### Maximum atomic spin moment and density of states near the Fermi level of point defects in crystals that contain nickel from calculation

We calculated the maximum atomic spin moment and density of states near the Fermi level of 7 point defects in crystals that contain nickel with LAK in VASP, and the table collects the results. All structures were taken after a relaxation with PBEsol.

```
crystal     crystal structure                      defect  max. spin moment of an atom (μB)  DOS within 0.4 eV of the Fermi level (states/eV per atom)
MnNi2Sb               Heusler  Pd-doped, cell of 32 atoms                              3.91                                                      0.455
MnNi2Sn               Heusler                      25% Mg                              3.87                                                      0.527
Al4NiIr2Ru               R-3m                      25% Fe                              3.36                                                      0.246
FeNi5Pt2               P4/mmm                      20% Pd                              3.31                                                      0.728
ZrNi2             cubic Laves                      25% Fe                              2.82                                                      0.878
Ni                        hcp                    6.25% Pt                              0.83                                                      1.058
CaHfNi10               P6/mmm                      10% Cd                              0.49                                                      0.794
```

Comparing any two crystals, the one with the higher density of states near the Fermi level usually has the smaller maximum atomic spin moment. The tendency does not hold for Pd-doped MnNi2Sb and Al4NiIr2Ru with 25% Fe. Although Pd-doped MnNi2Sb has the higher density of states near the Fermi level, 0.455 states/eV per atom compared with 0.246 states/eV per atom, its maximum atomic spin moment of 3.91 μB is larger than the 3.36 μB of Al4NiIr2Ru with 25% Fe. Of all entries, Ni with 6.25% Pt has the highest density of states near the Fermi level (1.058 states/eV per atom) and Al4NiIr2Ru with 25% Fe has the lowest (0.246 states/eV per atom).